### Crystals that contain silicon: calculated Debye temperature, minimum optical phonon frequency, elastic constant C11 and elastic constant C33

The table lists the Debye temperature, minimum optical phonon frequency, elastic constant C11 and elastic constant C33 of 18 crystals that contain silicon, which we calculate with PET-OMAD-S+D3(BJ) in UPET.

| crystal | structure | elastic Debye temperature (K) | min. optical phonon at Γ (cm⁻¹) | C11 (GPa) | C33 (GPa) |
|---|---|---|---|---|---|
| Si5SnC6 | P31m | 910.6 | 190 | 438.9 | 493 |
| Si4SnC5 | P3m1 | 862.5 | 99 | 419.0 | 500 |
| Si4SnC5 | R3m | 850.3 | 97 | 410.6 | 491 |
| TiSi3C4 | P3m1 | 845.2 | 121 | 402.7 | 420 |
| AlCuSi2N4 | I-4 | 795.7 | 153 | 330.2 | 335 |
| Si5PbC6 | P31m | 792.7 | 157 | 421.0 | 498 |
| Si5GeC4 | I-4 | 768.5 | 208 | 302.4 | 266 |
| NaAlSi2N4 | I-4 | 742.9 | 245 | 316.4 | 190 |
| ZnSiN2 | P3m1 | 670.4 | 173 | 330.5 | 409 |
| SiGe5N8 | I-4 | 645.9 | 148 | 277.3 | 281 |
| Zr2SiN4 | I-42d | 569.9 | 130 | 270.0 | 323 |
| Ti3Si3N8 | P-6 | 550.1 | 112 | 226.5 | 356 |
| Ru4Si3Ge | R3 | 465.1 | 132 | 356.9 | 369 |
| Zn2SiGeP4 | I-4 | 446.7 | 95 | 137.0 | 134 |
| HfSiC2 | P6_3mc | 402.3 | 48 | 287.0 | 273 |
| Hf3Si3N8 | P-6 | 363.3 | -124 | 172.9 | 351 |
| Zn2SiGeAs4 | I-4 | 334.8 | 67 | 110.0 | 108 |
| Zn2SiGeSb4 | I-4 | 246.7 | 51 | 81.2 | 80 |

We see elastic constant C33 and elastic constant C11 move together in most rows: a crystal with a higher elastic constant C33 usually has a higher elastic constant C11. The tendency does not hold for Hf3Si3N8 and NaAlSi2N4. Although Hf3Si3N8 has the higher elastic constant C33 of the two, 351 GPa against 190 GPa, its elastic constant C11 of 172.9 GPa is lower than the 316.4 GPa of NaAlSi2N4. With one element moving down its group, the elastic constant C33 falls each time, as the series Zn2SiGeP4 134 GPa, Zn2SiGeAs4 108 GPa, Zn2SiGeSb4 80 GPa shows. The 3 crystals that contain tin have a mean elastic constant C33 of 495 GPa, the others one of 293 GPa. Where the phonon table shows a negative frequency, we read it as an imaginary one. It indicates that the structure, in this form, is not stable.